## Films that contain silver, calculated surface energy and mean nearest-neighbour distance

I calculated the surface energy and mean nearest-neighbour distance for 12 films that contain silver with PET-OMat-S, using UPET 0.3.1, and list the results below.

```
crystal          crystal structure    film  surface energy (J/m²)  mean nearest-neighbour distance (Å)
Al2CoAg(110)                P4/mmm   6.0 Å                   1.35                                2.535
AgPd3(100)                  I4/mmm   3.9 Å                   1.29                                2.713
Al2NiAg(010)                  C2/m   4.3 Å                   1.27                                2.542
TaAgO3(11-20)                 R-3c  10.9 Å                   0.63                                2.004
CaAg(100)                     Cmcm   8.2 Å                   0.58                                2.998
Mn2AgPdAs2(001)              P-4m2  19.5 Å                   0.54                                2.655
CuAgAu2Sn2(001)               Immm   6.8 Å                   0.50                                2.855
InAg2Sn(010)                P2_1/m   7.4 Å                   0.39                                2.942
CuAgS2(010)                 P2_1/c   4.7 Å                   0.33                                2.289
AgBiO2(010)                   C2/m   8.8 Å                   0.31                                2.091
Ag2Te(001)                  P2_1/c   3.9 Å                   0.18                                2.747
InAgS2(11-20)                 P3m1   8.2 Å                   0.16                                2.460
```

I find the largest value of mean nearest-neighbour distance for CaAg(100), 2.998 Å, and the smallest for TaAgO3(11-20), 2.004 Å. I see no clear relation between surface energy and mean nearest-neighbour distance in this table.